The effective electron mass and minimum direct gap shown in the table for 10 crystals that contain yttrium are not measured but computed, using LDA as implemented in GPAW 26.7.0. Before these calculations, the crystal structures had been relaxed with a different method, namely PBEsol.

```
crystal	electron mass (mₑ)	minimum direct gap (eV)
Y3Al2InN6 (P31m)	0.24	1.331
YScInN3 (P3m1)	0.47	1.960
KYSn2O6 (P4/mmm)	0.22	2.210
YAl3Ga2N6 (P3m1)	0.27	2.361
YAl4Ga3N8 (Pm)	0.26	2.693
YInO3 (R3c)	0.38	2.711
YAl2InO6 (P-3m1)	0.41	2.951
YAlO3 (cubic perovskite)	0.44	3.380
YTaSi2O8 (I-4m2)	1.85	3.560
LiYO2 (I4_1/amd)	0.48	4.372
```

If we order the crystals by minimum direct gap, we see that those with a larger minimum direct gap mostly also have a larger effective electron mass, though not in every case. YAl4Ga3N8 and YScInN3 run against this tendency. YAl4Ga3N8 has the larger minimum direct gap (2.693 eV against 1.960 eV), while its effective electron mass of 0.26 mₑ is smaller than the 0.47 mₑ of YScInN3.